# Change in volume per atom, density of states near the Fermi level and distance to the site's neighbours of point defects in crystals that contain vanadium

The table lists 14 point defects in crystals that contain vanadium with their change in volume per atom, density of states near the Fermi level and distance to the site's neighbours. All values come from r2SCAN calculations run in the unnamed plane-wave code.

```
crystal     crystal structure                                                                defect  change in volume (%)  DOS within 0.4 eV of the Fermi level (states/eV per atom)  mean distance to neighbours (Å)
V5S4                     I4/m                                            Te-doped, cell of 27 atoms                   2.8                                                       0.62                           2.6406
V3Ge                    Pm-3n                                                              8.33% Mo                   1.1                                                       1.10                           2.7723
V3Pt                    Pm-3n                                                              16.7% Hf                   7.1                                                       1.07                           2.8566
V2W2MoC3N2                 Cm                                                               16.7% S                   4.3                                                       0.23                           2.2763
V                         bcc                                            Ag-doped, cell of 54 atoms                   0.6                                                       1.49                           2.7152
NbVO4                  I4_1md                                                                 25% W                  -0.3                                                       0.24                           1.9397
VRu                 CsCl type                                             W-doped, cell of 32 atoms                   1.0                                                       1.29                           2.7304
VIr3                   I4/mmm                                            Cu-doped, cell of 32 atoms                  -0.4                                                       0.72                           2.7002
VRh                    P4/mmm                                            Mo-doped, cell of 32 atoms                   0.6                                                       1.00                           2.6766
V2AlC                P6_3/mmc                                             P-doped, cell of 32 atoms                   3.2                                                       0.59                           2.1720
VPt3                   I4/mmm                                            Pd-doped, cell of 32 atoms                  -0.1                                                       0.84                           2.7500
ZrVN2                   P-3m1  Ti-doped, −4.5% biaxial strain in the (0001) plane, cell of 36 atoms                  -0.7                                                       0.53                           2.2382
Ta2VN3                     P3                                                              8.33% Ti                  -0.7                                                       0.15                           2.1416
V2O3                     R-3c                                            Sn-doped, cell of 40 atoms                   1.9                                                       0.44                           2.0653
```

The density of states near the Fermi level and the distance to the site's neighbours tend to move together. A higher density of states near the Fermi level usually comes with a larger distance to the site's neighbours. There can be exceptions. Not every pair follows this. For Ag-doped V, the density of states near the Fermi level is 1.49 states/eV per atom, above the 1.07 states/eV per atom of V3Pt with 16.7% Hf. But the distance to the site's neighbours of Ag-doped V is 2.7152 Å, which is smaller than the 2.8566 Å of V3Pt with 16.7% Hf. In the table, Ag-doped V has the highest density of states near the Fermi level. That value is 1.49 states/eV per atom. At the other end sits Ta2VN3 with 8.33% Ti, with 0.15 states/eV per atom. Now split the table. 3 crystals contain nitrogen. Their mean density of states near the Fermi level is 0.30 states/eV per atom. The others average 0.85 states/eV per atom.